### Density and volume per atom in crystals that contain oxygen from calculations

For 11 crystals that contain oxygen, the density and volume per atom were calculated with MACE-MPA-0+D3(BJ). The calculations were done in MACE 0.3.16. The table shows the results. The mean atomic mass follows from the formula alone. No calculation was needed for it.

| crystal | structure | density (g/cm³) | volume per atom (Å³) | mean atomic mass (u) |
|---|---|---|---|---|
| ScHO2 | P6_3/mmc | 3.226 | 10.0 | 19 |
| Mg5ZnO6 | Cmmm | 4.148 | 9.4 | 24 |
| AlGaCu2O4 | P2/m | 5.628 | 10.6 | 36 |
| NbGaO4 | C2/m | 4.893 | 12.8 | 38 |
| MgGaInO4 | R3m | 5.467 | 11.8 | 39 |
| MgZn2CdO4 | Pm | 5.270 | 13.1 | 41 |
| ScInO3 | I4/mcm | 5.337 | 12.9 | 42 |
| Ag2SO4 | Fddd | 5.292 | 14.0 | 45 |
| Zn3CdO4 | Cm | 5.880 | 13.2 | 47 |
| NaLiTa2O6 | R32 | 7.114 | 11.4 | 49 |
| LaIO | P4/nmm | 6.154 | 25.3 | 94 |

The mean atomic mass and the volume per atom seem to rise together. There may be exceptions to this. Comparing NaLiTa2O6 and MgZn2CdO4 shows an exception. The mean atomic mass is higher for NaLiTa2O6 (49 u) than for MgZn2CdO4 (41 u). The volume per atom, however, is smaller for NaLiTa2O6 (11.4 Å³) than for MgZn2CdO4 (13.1 Å³). The largest volume per atom in the table belongs to LaIO (25.3 Å³). The smallest volume per atom belongs to Mg5ZnO6 (9.4 Å³). Calculations of this kind do not show whether all of these crystals can be made. Some of them exist only on paper.